# Calculated minimum optical phonon frequency, Poisson's ratio and mean nearest-neighbour distance of crystals of space group P4/mmm that contain ruthenium

The values in the table are the minimum optical phonon frequency, Poisson's ratio and mean nearest-neighbour distance of 14 crystals of space group P4/mmm that contain ruthenium, each calculated with SevenNet-l3i5 in SevenNet 0.13.0.

| crystal | min. optical phonon at Γ (cm⁻¹) | Poisson's ratio | mean nearest-neighbour distance (Å) |
|---|---|---|---|
| Sr2RuPbO6 | -175 | 0.302 | 2.185 |
| Al2CoRu | 136 | 0.315 | 2.532 |
| RbLaRu2O6 | -34 | 0.332 | 2.150 |
| La3Al2RuO9 | -100 | 0.342 | 2.073 |
| KLaRu2O6 | 41 | 0.343 | 2.137 |
| Ga2Ru | 94 | 0.349 | 2.555 |
| KGdRu2O6 | -84 | 0.350 | 2.123 |
| NiPtRu2 | 21 | 0.364 | 2.661 |
| Ti2CuRu | 125 | 0.370 | 2.673 |
| NbAlRu2 | 98 | 0.377 | 2.662 |
| NaLaRu2O6 | -75 | 0.377 | 2.124 |
| Al2NiRu | 105 | 0.389 | 2.565 |
| NiRuSi2 | 122 | 0.404 | 2.486 |
| LiLaRu2O6 | -261 | 0.413 | 2.116 |

Where the minimum optical phonon frequency was higher, the mean nearest-neighbour distance was usually larger too. The tendency did not hold for Al2CoRu and NbAlRu2. Although Al2CoRu had the higher minimum optical phonon frequency, 136 cm⁻¹ against 98 cm⁻¹, its mean nearest-neighbour distance was smaller (2.532 Å against 2.662 Å).

The expected order also failed to hold for NiRuSi2 and NiPtRu2. It was NiRuSi2 that had the higher minimum optical phonon frequency, 122 cm⁻¹ against 21 cm⁻¹, but the mean nearest-neighbour distance of NiRuSi2 was smaller, 2.486 Å against 2.661 Å for NiPtRu2. The 7 crystals that contain oxygen had a mean minimum optical phonon frequency of -98 cm⁻¹, the rest one of 100 cm⁻¹. The phonon table followed the usual practice of writing imaginary frequencies as negative numbers. Wherever one appeared, it indicated that the structure was not stable in this form.